## Crystals of space group I4/mmm, mean nearest-neighbour distance and density of states near the Fermi level

This entry collects mean nearest-neighbour distance and density of states near the Fermi level of 10 crystals of space group I4/mmm. We calculated everything with r2SCAN, using VASP. Mean atomic mass is worked out from the formula, not computed in the runs.

```
crystal	mean nearest-neighbour distance (Å)	mean atomic mass (u)	DOS within 0.2 eV of the Fermi level (states/eV per atom)
InCu2	2.605	80.64	0.214
SrNi2As2	2.533	70.97	0.607
Nd2CuO4	2.166	59.43	1.238
TaAl2Pt	2.798	107.50	0.531
ZrHf4N5	2.251	87.52	0.297
TiGa5Cu2	2.618	65.45	0.264
LaCo2C2	2.138	56.16	0.458
SrPd2As2	2.716	90.06	0.379
SrPd2Ge2	2.696	89.14	0.525
W2MoN3	2.126	84.28	0.292
```

- Mean atomic mass and mean nearest-neighbour distance tend to go up together here: where the mean atomic mass is higher, the mean nearest-neighbour distance is mostly larger as well.
- ZrHf4N5 and TiGa5Cu2 don't fit this. The mean atomic mass of ZrHf4N5 is higher (87.52 u vs. 65.45 u), but its mean nearest-neighbour distance of 2.251 Å is smaller than the 2.618 Å of TiGa5Cu2.
- Likewise for W2MoN3 and SrNi2As2: with 84.28 u against 70.97 u, W2MoN3 has the higher mean atomic mass, yet W2MoN3 is the one whose mean nearest-neighbour distance is smaller (2.126 Å vs. 2.533 Å).
- TaAl2Pt comes out with the largest mean nearest-neighbour distance, 2.798 Å. The smallest mean nearest-neighbour distance belongs to W2MoN3, at 2.126 Å.